### Ionisation energy, band gap and electron affinity of films with (11-20) faces

The workflow computed ionisation energy, band gap and electron affinity for 11 films with (11-20) faces. It used PBEsol as the method and GPAW as the program. The results are collected in the following table. The crystal structures were relaxed beforehand with PBE.

```
crystal             crystal structure             film  ionisation energy (eV)  band gap (eV)  electron affinity (eV)
InGaZnO4(11-20)                   R3m            5.0 Å                   5.963           1.04                   4.923
In2CO(11-20)                     P3m1            3.7 Å                   5.151           0.37                   4.783
ZnCdO2(11-20)                    P3m1            3.4 Å                   5.964           1.52                   4.446
SnGeSiC(11-20)                    R3m            7.5 Å                   4.473           0.17                   4.305
GeSn2C(11-20)                     R3m            6.0 Å                   4.337           0.17                   4.167
MgCd3Te2Se2(11-20)               P3m1           11.3 Å                   5.496           1.36                   4.131
GaP(11-20)                   wurtzite            7.8 Å                   5.593           1.71                   3.881
ZnCdHgSe3(11-20)                 P3m1            4.3 Å                   5.680           1.85                   3.829
VTlC2(11-20)                      R3m            7.0 Å                   3.853           0.21                   3.645
SrPbTe2(11-20)                   R-3m            7.1 Å                   4.027           0.52                   3.511
SiC(11-20)                   wurtzite  6.2 Å, H-capped                   5.266           3.28                   1.990
```

Crystals with a larger band gap mostly have a higher ionisation energy as well. Compare SiC(11-20) with InGaZnO4(11-20). The band gap is 3.28 eV for SiC(11-20) and 1.04 eV for InGaZnO4(11-20), so it is larger for SiC(11-20). The ionisation energy is 5.266 eV for SiC(11-20) and 5.963 eV for InGaZnO4(11-20), which is lower for SiC(11-20).